Below are gap between filled and empty levels and defect formation energy of 10 point defects in crystals that contain antimony, all computed with PBE+D3(BJ) in GPAW 26.7.0.

| crystal | crystal structure | defect | gap between filled and empty levels (eV) | defect formation energy (eV) |
|---|---|---|---|---|
| AgSbBr4 | P2/m | O interstitial, cell of 25 atoms | 0.885 | -0.277 |
| Bi3SbTe5S | Cm | O interstitial, cell of 31 atoms | 0.250 | -0.712 |
| BiSb3Te5S | Cm | Te vacancy (site 2 of 5), cell of 29 atoms | 0.146 | 1.595 |
| BiSbTe2Se | R3m | Sb-on-Bi antisite, +2.4% biaxial strain in the (0001) plane, cell of 35 atoms | 0.113 | 0.308 |
| BiSbTe3 | R3m | Sb-on-Bi antisite, cell of 35 atoms | 0.047 | 0.253 |
| Sb2Te2Se | R3m | Sb-on-Te antisite (3-fold site), cell of 35 atoms | 0.000 | 0.506 |
| AlSbSe3 | P3m1 | Al interstitial, cell of 36 atoms | 0.000 | 0.145 |
| Sb4Te5Se | R-3m | Sb interstitial, cell of 31 atoms | 0.000 | 2.279 |
| Sb2Te3 | R-3m | Te interstitial, +3% biaxial strain in the (0001) plane, cell of 36 atoms | 0.000 | 1.951 |
| BiSb3Te4S2 | R3m | Sb vacancy (site 2 of 3), cell of 29 atoms | 0.000 | 1.962 |

The highest defect formation energy belongs to the Sb interstitial in Sb4Te5Se (2.279 eV), the lowest to the O interstitial in Bi3SbTe5S (-0.712 eV). Crystals with a larger gap between filled and empty levels mostly have a lower defect formation energy. The Te vacancy in BiSb3Te5S and the Al interstitial in AlSbSe3 break the pattern. The gap between filled and empty levels of the Te vacancy in BiSb3Te5S is larger (0.146 eV against 0.000 eV), but its defect formation energy is higher (1.595 eV against 0.145 eV). All defects are neutral, with energies referring to atoms exchanged with the pure elements.